## Formation energy, band gap and lattice parameter a across a set of crystals of space group C2/m that contain silicon

Using SIESTA 5.4.2 at the WC level, we computed the formation energy, band gap and lattice parameter a of 7 crystals of space group C2/m that contain silicon. The table collects these results. No calculation is behind the mean atomic mass. The formula of each crystal determines it. Band gaps from WC tend to come out smaller than measured values. Keep in mind that these calculations say nothing about whether every one of these crystals can actually be made. Some are known only from calculations.

| crystal | formation energy (eV/atom) | band gap (eV) | mean atomic mass (u) | a (Å) |
|---|---|---|---|---|
| MgSiO3 | -2.7082 | 4.31 | 20.1 | 10.68 |
| Mg2SiGeO6 | -2.3811 | 3.17 | 24.5 | 9.30 |
| ZnSiO3 | -2.2805 | 2.92 | 28.3 | 12.16 |
| SiGe3O8 | -1.9706 | 1.66 | 31.2 | 8.74 |
| SiSn3O8 | -1.9164 | 0.77 | 42.7 | 9.11 |
| ZrHfCo2Ni2Si4 | -0.8153 | 0.00 | 61.7 | 10.36 |
| HfCoNiSi2 | -0.7842 | 0.00 | 70.5 | 10.33 |

Compare the formation energy with the band gap: where the first is higher, the second is usually smaller.